# Summary of computed formation energy and volume per atom for crystals of four elements

Calculations with SevenNet-l3i5, carried out in SevenNet, gave the formation energy and volume per atom of 17 crystals of four elements shown in the table.

| crystal | structure | formation energy (eV/atom) | volume per atom (Å³) |
|---|---|---|---|
| Ba3Hf2TaO9 | P4/mmm | -3.209 | 14.6 |
| La3Ti2N3O4 | I-4m2 | -2.526 | 13.5 |
| Al2GaInO6 | Cm | -2.313 | 11.2 |
| AlInCuO4 | R3m | -1.714 | 11.5 |
| Cs2TlBiCl6 | Fm-3m | -1.487 | 38.8 |
| Zr2HfAlN4 | I-4m2 | -1.438 | 11.5 |
| Cs2HgPBr6 | P4/mmm | -0.976 | 34.5 |
| MnFe3Co4P4 | Pm | -0.589 | 10.9 |
| CeFeCoGe2 | I-4m2 | -0.556 | 16.4 |
| Co2NiPdP2 | P-62m | -0.361 | 11.9 |
| Cu2HgSnSe4 | I-42m | -0.281 | 25.6 |
| Ag2HgSnS4 | Ama2 | -0.237 | 25.6 |
| Mn2CoIrGe2 | P-6m2 | -0.222 | 13.5 |
| GeCN2O | Cc | -0.164 | 10.0 |
| AlGa3In2Sb6 | P3m1 | -0.121 | 32.2 |
| AlCuPbAs2 | Pmmm | 0.153 | 26.2 |
| VGaGeC | R3m | 0.236 | 15.1 |

A comparison of the volume per atom with the formation energy revealed no systematic connection for these crystals. Of the crystals in the table, VGaGeC had the highest formation energy (0.236 eV/atom) and Ba3Hf2TaO9 the lowest formation energy (-3.209 eV/atom).